Calculated values of volumes per atom for crystals that contain fluorine

The following table collects the calculated volumes per atom of 10 crystals that contain fluorine. The calculations were carried out in UPET at the PET-MAD-S 1.6 level. The column of mean atomic masses does not derive from the calculations. It follows from the composition given by the formula.

| crystal | mean atomic mass (u) | volume per atom (Å³) |
|---|---|---|
| Hg2AsF (P-6m2) | 123.78 | 23.4 |
| LuYCl5F (I4mm) | 57.52 | 32.4 |
| BaSnF6 (P2/m) | 46.25 | 16.2 |
| CaLiF3 (cubic perovskite) | 20.80 | 10.1 |
| PbIF (P4/nmm) | 117.70 | 27.2 |
| CaLiGaF6 (P-31c) | 25.64 | 12.1 |
| SnF2 (P2_12_12_1) | 52.24 | 18.0 |
| GeSn3F8 (C2) | 48.40 | 17.5 |
| NaBiF4 (R-3m) | 51.33 | 15.0 |
| LiBF4 (P-43m) | 15.62 | 9.8 |

The mean atomic mass and the volume per atom tend to rise together across the table. The tendency does not hold for Hg2AsF and LuYCl5F. With a mean atomic mass of 123.78 u, Hg2AsF exceeds LuYCl5F (57.52 u), but the volume per atom of Hg2AsF, 23.4 Å³, is smaller than that of LuYCl5F, 32.4 Å³.